## Computed minimum optical phonon frequency, Poisson's ratio, estimated Vickers hardness and elastic constant C13 across crystals of space group R3m

For this screening we calculated the minimum optical phonon frequency, Poisson's ratio, estimated Vickers hardness and elastic constant C13 of 17 crystals of space group R3m using GFN1-xTB as implemented in tblite, and the results are collected in the table.

| crystal | min. optical phonon at Γ (cm⁻¹) | Poisson's ratio | estimated Vickers hardness (GPa) | C13 (GPa) |
|---|---|---|---|---|
| In5AsP4 | 26 | 0.343 | 3.4 | 44.16 |
| Ge5Sn2C | 30 | 0.351 | 3.5 | 46.94 |
| In5P4N | 32 | 0.337 | 3.6 | 43.96 |
| GaIn4AsP4 | 25 | 0.336 | 3.7 | 44.70 |
| Ga5SbAs3P | 26 | 0.307 | 3.9 | 33.55 |
| GaIn6P7 | 28 | 0.330 | 4.0 | 45.76 |
| Al3In2AsP4 | 27 | 0.323 | 4.0 | 41.09 |
| Si2Ge2Sn | 27 | 0.325 | 4.1 | 43.66 |
| Al2In3P5 | 35 | 0.318 | 4.2 | 43.25 |
| Ge3C | 63 | 0.360 | 4.4 | 60.27 |
| Si3Ge5Sn2 | 28 | 0.307 | 4.6 | 42.22 |
| AlGa4As4P | 37 | 0.277 | 4.7 | 32.41 |
| Al3Ga2As3P2 | 39 | 0.286 | 4.9 | 36.03 |
| Al5P4N | 64 | 0.291 | 5.3 | 38.56 |
| Ga7As3P4 | 34 | 0.266 | 5.3 | 33.41 |
| Ga7As2P5 | 35 | 0.273 | 5.3 | 35.28 |
| Al4AsP3 | 55 | 0.281 | 5.4 | 37.09 |

Among these crystals, Al5P4N has the highest minimum optical phonon frequency, at 64 cm⁻¹, while GaIn4AsP4 has the lowest minimum optical phonon frequency, at 25 cm⁻¹. There is a general tendency for a higher estimated Vickers hardness to come with a higher minimum optical phonon frequency, with some exceptions. Not every crystal fits, though. Ge3C has a minimum optical phonon frequency of 63 cm⁻¹ against 34 cm⁻¹ for Ga7As3P4, but its estimated Vickers hardness, at 4.4 GPa, is lower than the 5.3 GPa of Ga7As3P4. The same happens with In5P4N and Si2Ge2Sn. Although In5P4N has the higher minimum optical phonon frequency of the two (32 cm⁻¹ versus 27 cm⁻¹), its estimated Vickers hardness is lower, with 3.6 GPa for In5P4N against 4.1 GPa for Si2Ge2Sn. The minimum optical phonon frequency hardly separates Ge3C from Al5P4N (63 cm⁻¹ against 64 cm⁻¹), while the estimated Vickers hardness does, at 4.4 GPa and 5.3 GPa.

Whether all of these crystals can be made is not something calculations of this kind can answer. Some exist only on paper.